Below, the effective electron mass, density and minimum direct gap are listed for 6 crystals of space group Cmcm. These values were obtained from calculations with r2SCAN+rVV10 in VASP.

\begin{tabular}{lrrr}
\hline
crystal & electron mass (mₑ) & density (g/cm³) & minimum direct gap (eV) \\
\hline
Sn3SO6 & 1.39 & 4.89 & 2.770 \\
Ge3SO6 & 0.77 & 4.01 & 3.195 \\
GaB2N3 & 0.52 & 3.77 & 3.051 \\
InB2N3 & 0.49 & 4.85 & 1.066 \\
PbS & 0.24 & 7.68 & 1.461 \\
GaIn2N3 & 0.08 & 7.01 & 0.515 \\
\hline
\end{tabular}

Of all crystals listed, PbS has the highest density, at 7.68 g/cm³, and GaB2N3 the lowest, at 3.77 g/cm³. The minimum direct gap and the density broadly run in opposite directions: the crystals with a larger minimum direct gap mostly have a lower density. An exception is seen with Sn3SO6 and InB2N3: Sn3SO6 has the larger minimum direct gap (2.770 eV against 1.066 eV), yet its density (4.89 g/cm³) is higher than that of InB2N3 (4.85 g/cm³).